# Crystals of space group I4/mmm: Young's modulus and volume per atom

We used SevenNet 0.13.0 with SevenNet-0 to calculate the Young's modulus and volume per atom of 14 crystals of space group I4/mmm. The table shows what came out.

| crystal | Young's modulus (GPa) | volume per atom (Å³) |
|---|---|---|
| Ca2PdCl2O2 | 44.8 | 17.4 |
| La2CuS4 | 71.8 | 21.9 |
| Sc2SeO2 | 58.5 | 15.0 |
| Hf2N2O | 74.0 | 17.4 |
| Co2IrSi6 | 62.8 | 13.8 |
| Fe4CoNi3 | 135.9 | 11.3 |
| MnAl4Pt | 90.3 | 16.3 |
| ZrCo2Si6 | 126.4 | 15.0 |
| Ag5Au4 | 36.8 | 18.1 |
| CsRb3H2Br2 | 35.4 | 41.6 |
| MnNi2Pd | 92.2 | 12.9 |
| Ba4ZrHfTi2O12 | 237.8 | 14.1 |
| Zr4CrC2N3 | 282.4 | 12.0 |
| YInN2 | 198.9 | 14.0 |

- Looking at the volume per atom, the two ends are CsRb3H2Br2 (41.6 Å³) and Fe4CoNi3 (11.3 Å³).
- When we compare the volume per atom with the Young's modulus, we see that a larger volume per atom usually comes with a lower Young's modulus.
- This does not hold for ZrCo2Si6 and Co2IrSi6, though: the volume per atom of ZrCo2Si6 is larger (15.0 Å³ compared with 13.8 Å³), yet its Young's modulus is higher than that of Co2IrSi6 (126.4 GPa compared with 62.8 GPa).
- Co2IrSi6 and YInN2 have nearly the same volume per atom (13.8 Å³ and 14.0 Å³), but their Young's moduli are clearly different (62.8 GPa and 198.9 GPa).

Calculations like these do not tell us whether all of these crystals can actually be made, and some of them exist only on paper.